# The band gap, mean nearest-neighbour distance and density of crystals of three elements as calculated

This table holds calculated band gap, mean nearest-neighbour distance and density for 13 crystals of three elements. I ran the calculations in GPAW at the WC level.

\begin{tabular}{lrrrr}
\hline
crystal & structure & band gap (eV) & mean nearest-neighbour distance (Å) & density (g/cm³) \\
\hline
ZnCdSe2 & P3m1 & 0.6 & 2.49 & 5.55 \\
SrIn2As2 & P6\_3/mmc & 0.0 & 2.79 & 5.56 \\
Si5PbC6 & P31m & 2.1 & 1.91 & 5.09 \\
Ga3AlAs4 & P-43m & 0.7 & 2.46 & 4.84 \\
SiPbS3 & R3c & 1.3 & 2.22 & 4.14 \\
Sr2TeSe & P4/mmm & 1.8 & 3.21 & 4.79 \\
FeNiSb & P-62m & 0.0 & 2.50 & 8.97 \\
Fe6SiSn2 & P-62m & 0.0 & 2.40 & 8.19 \\
LiGaS2 & I-42d & 2.9 & 2.33 & 2.91 \\
Sc3C2Br & P-3m1 & 0.4 & 2.36 & 4.31 \\
TlBiSe2 & R-3m & 0.0 & 3.01 & 8.27 \\
LaRu2Ge2 & I4/mmm & 0.0 & 2.61 & 8.75 \\
TaW2Mo & Pmmm & 0.0 & 2.75 & 16.64 \\
\hline
\end{tabular}

I find that a larger band gap usually goes with a lower density here. One deviation concerns Si5PbC6 and Sc3C2Br: with 2.1 eV against 0.4 eV, Si5PbC6 has the larger band gap, yet its density, 5.09 g/cm³, is higher than the 4.31 g/cm³ of Sc3C2Br.